This table collects 6 crystals that contain platinum. Their maximum atomic spin moment and formation energy were calculated with VASP at the PBEsol level. No calculation was needed for the mean atomic mass, because it is set by the formula of each crystal.

```
crystal      structure  mean atomic mass (u)  max. spin moment of an atom (μB)  formation energy (eV/atom)
NiPd2Pt2            Cm                 132.3                               0.8                      −0.016
ZrCo2Pt2        I4/mmm                 119.8                               1.6                      −0.323
Co2Pt        CdI2 type                 104.3                               1.8                       0.015
Co2Ni2Pd3Pt       Amm2                  93.7                               1.9                       0.017
Fe7Ni3Pt4           Pm                  96.2                               2.8                      −0.140
Mn2PdPt          F-43m                 102.8                               3.6                       0.058
```

The maximum atomic spin moment spans from 0.8 μB for NiPd2Pt2 up to 3.6 μB for Mn2PdPt. On the whole, mean atomic mass and maximum atomic spin moment move in opposite directions here: a higher mean atomic mass usually comes with a smaller maximum atomic spin moment. One exception is Mn2PdPt. Its mean atomic mass is higher than that of Co2Ni2Pd3Pt (102.8 u against 93.7 u), yet its maximum atomic spin moment is larger (3.6 μB against 1.9 μB).